The table below lists the effective hole mass, effective electron mass and minimum direct gap of 11 single layers, calculated with PBE+D3(BJ) in the unnamed plane-wave code.

\begin{tabular}{lrrr}
\hline
crystal & hole mass (mₑ) & electron mass (mₑ) & minimum direct gap (eV) \\
\hline
Ga3TlGe4Te4 & 0.21 & 0.05 & 0.42 \\
CaBiS2F & 0.09 & 0.11 & 0.78 \\
In4TeSe2S & 0.25 & 0.20 & 1.29 \\
WS2 & 0.42 & 0.31 & 1.92 \\
Zr2HfSe6 & 0.17 & 0.33 & 1.19 \\
ZnCd3Se4 & 0.68 & 0.34 & 2.05 \\
SnS2 & 0.46 & 0.38 & 1.83 \\
ZrHf2Te2S4 & 0.22 & 0.38 & 1.08 \\
W4S3O5 & 1.18 & 0.39 & 1.81 \\
CaCdI4 & 0.78 & 0.44 & 2.61 \\
PtSnS4 & 0.48 & 0.53 & 1.75 \\
\hline
\end{tabular}

With 2.61 eV, the minimum direct gap of CaCdI4 is the largest in this table. The minimum direct gap of Ga3TlGe4Te4, 0.42 eV, is the smallest. Crystals with a larger effective hole mass tend to have a larger minimum direct gap as well. One exception is W4S3O5, whose effective hole mass of 1.18 mₑ is larger than the 0.42 mₑ of WS2, whilst its minimum direct gap, 1.81 eV, is smaller than 1.92 eV. On average, the minimum direct gap is 0.93 eV for the 3 crystals that contain tellurium. For the remaining crystals it is 1.74 eV.